**Crystals of two elements: volume per atom and density**

Here are the calculated volume per atom and density of 10 crystals of two elements. Method: rSCAN, run in VASP 6.6.1. The mean atomic mass was not computed. It is taken from each formula.

```
crystal,structure,volume per atom (Å³),density (g/cm³),mean atomic mass (u)
SiO2,rutile,7.8,4.28,20.0
CrN,WC type,8.0,6.88,33.0
CoO,CsCl type,8.9,7.02,37.5
GaN,wurtzite,11.4,6.10,41.9
TiCd,P4/nmm,18.8,7.07,80.1
BeTe,zinc blende,22.6,5.01,68.3
TbTl,CsCl type,27.5,10.98,181.7
SnSe2,CdI2 type,27.6,5.54,92.2
LaAg,CsCl type,27.7,7.40,123.4
PbSe,rock salt,29.5,8.05,143.1
```

PbSe has the largest volume per atom, at 29.5 Å³. SiO2 has the smallest volume per atom, at 7.8 Å³. Where the mean atomic mass is higher, the volume per atom is usually larger too. Compare TbTl and LaAg. TbTl has a higher mean atomic mass (181.7 u, against 123.4 u for LaAg), but a smaller volume per atom (27.5 Å³, against 27.7 Å³).